### Density and mean nearest-neighbour distance of crystals of space group P6_3/mcm

I ran MACE-MPA-0 calculations in MACE 0.3.16 for 10 crystals of space group P6_3/mcm, and the table collects the resulting density and mean nearest-neighbour distance. The mean atomic mass column comes from the chemical formula alone, not from the calculations.

\begin{tabular}{lrrr}
\hline
crystal & density (g/cm³) & mean nearest-neighbour distance (Å) & mean atomic mass (u) \\
\hline
Zr5Bi3P & 9.31 & 2.86 & 123.8 \\
Sc5Ga3 & 4.22 & 2.83 & 54.2 \\
Zr5Si3 & 5.89 & 2.74 & 67.5 \\
Zr5Bi3Sb & 9.51 & 2.97 & 133.9 \\
Ti5Sn3 & 6.43 & 2.75 & 74.4 \\
Nb5Si3 & 6.97 & 2.61 & 68.6 \\
La5Sb3 & 6.71 & 3.26 & 132.5 \\
Sc5Pb3 & 7.09 & 2.97 & 105.8 \\
Zr5Bi3As & 9.55 & 2.90 & 128.7 \\
Ti5Ge3 & 5.84 & 2.60 & 57.2 \\
\hline
\end{tabular}

On the whole, the mean nearest-neighbour distance rises along with the mean atomic mass: where the mean atomic mass is higher, the mean nearest-neighbour distance is usually larger too. An example that does not fit is Nb5Si3 against Sc5Ga3: 68.6 u against 54.2 u in mean atomic mass, but 2.61 Å against 2.83 Å in mean nearest-neighbour distance, so the mean nearest-neighbour distance of Nb5Si3 is smaller. In Zr5Bi3P 2.86 Å, Zr5Bi3As 2.90 Å, Zr5Bi3Sb 2.97 Å, where only one element moves down its group, the mean nearest-neighbour distance goes up at each step. At the top end of the mean nearest-neighbour distance column sits La5Sb3 with 3.26 Å. At the bottom end sits Ti5Ge3 with 2.60 Å.